### Calculated band gap, density of states near the Fermi level and mean nearest-neighbour distance of films with (10-10) faces that contain tellurium

The table below gives the band gap, density of states near the Fermi level and mean nearest-neighbour distance for 14 films with (10-10) faces that contain tellurium. All values were obtained from PBE calculations carried out in VASP.

```
crystal,crystal structure,film,band gap (eV),DOS within 0.2 eV of the Fermi level (states/eV per atom),mean nearest-neighbour distance (Å)
PtTe2(10-10),CdI2 type,14.0 Å,0.000,0.4,2.6833
Pd3Te4I2(10-10),–,"11 Å, I at the surface",0.000,0.3,2.6923
NiTe(10-10),NiAs type,13.8 Å,0.000,0.7,2.6232
NiCuTe2(10-10),P-3m1,14.3 Å,0.000,0.6,2.6290
NiCuTeSe(10-10),–,"7 Å, Se at the surface",0.000,0.8,2.5486
Ti3TeS2(10-10),–,"8 Å, Te at the surface",0.000,1.0,2.4614
NiPtTe2(10-10),P-3m1,3.6 Å,0.000,0.5,2.6721
Pd3Te4Cl2(10-10),–,"11 Å, Cl at the surface",0.000,0.3,2.6198
Pd3P2Te4(10-10),–,"11 Å, P at the surface",0.000,0.5,2.5494
CrGeTe2(10-10),P-3m1,7.2 Å,0.000,0.3,2.7998
MnNiTe2(10-10),P-3m1,3.5 Å,0.000,0.7,2.6780
IrTe2(10-10),CdI2 type,10.2 Å,0.000,0.5,2.6121
NiCuTeS(10-10),–,"7 Å, S at the surface",0.000,0.7,2.5079
Mn3Zn3Te4Se2(10-10),–,"11 Å, Se at the surface",0.000,0.3,2.7821
```

A higher density of states near the Fermi level is, for most of the crystals, accompanied by a smaller mean nearest-neighbour distance. Comparing MnNiTe2(10-10) and Pd3Te4Cl2(10-10) shows a deviation from this behaviour, since MnNiTe2(10-10) combines a higher density of states near the Fermi level (0.7 states/eV per atom against 0.3 states/eV per atom) with a mean nearest-neighbour distance that is larger (2.6780 Å against 2.6198 Å). The largest mean nearest-neighbour distance in the table belongs to CrGeTe2(10-10) (2.7998 Å) and the smallest mean nearest-neighbour distance to Ti3TeS2(10-10) (2.4614 Å).